# Table of minimum direct gaps for crystals that contain lithium

This table collects calculated minimum direct gaps for 9 crystals that contain lithium. The method throughout is LDA, and the program is FLEUR MaX-R8.1. Before these calculations, the structures had been relaxed with another method, PBEsol. The mean atomic mass listed here follows from the formula alone and is not an output of the calculations.

| crystal | minimum direct gap (eV) | mean atomic mass (u) |
|---|---|---|
| Li4YTaO6 (C2) | 3.94 | 32.80 |
| NaLiNb2O6 (R3) | 3.18 | 31.17 |
| LiNbO3 (R-3c) | 2.63 | 29.57 |
| LiH (rock salt) | 2.59 | 3.97 |
| Li2CuCl3 (P-3m1) | 2.41 | 30.63 |
| LiRhO2 (R-3m) | 1.39 | 35.46 |
| NaLi5Sb2 (P3m1) | 1.36 | 37.65 |
| BaLiP (P-6m2) | 0.57 | 58.41 |
| BaLiAs (P-6m2) | 0.49 | 73.06 |

The minimum direct gap ranges from 0.49 eV for BaLiAs to 3.94 eV for Li4YTaO6. As a rule, crystals with a larger minimum direct gap have a lower mean atomic mass, though the tendency is not strict. Compare Li4YTaO6 with LiH: the minimum direct gap of Li4YTaO6 is larger (3.94 eV against 2.59 eV), while its mean atomic mass is higher (32.80 u against 3.97 u). This runs against the tendency. For the 4 crystals that contain oxygen, the mean minimum direct gap comes to 2.79 eV. The remaining crystals give a mean of 1.48 eV.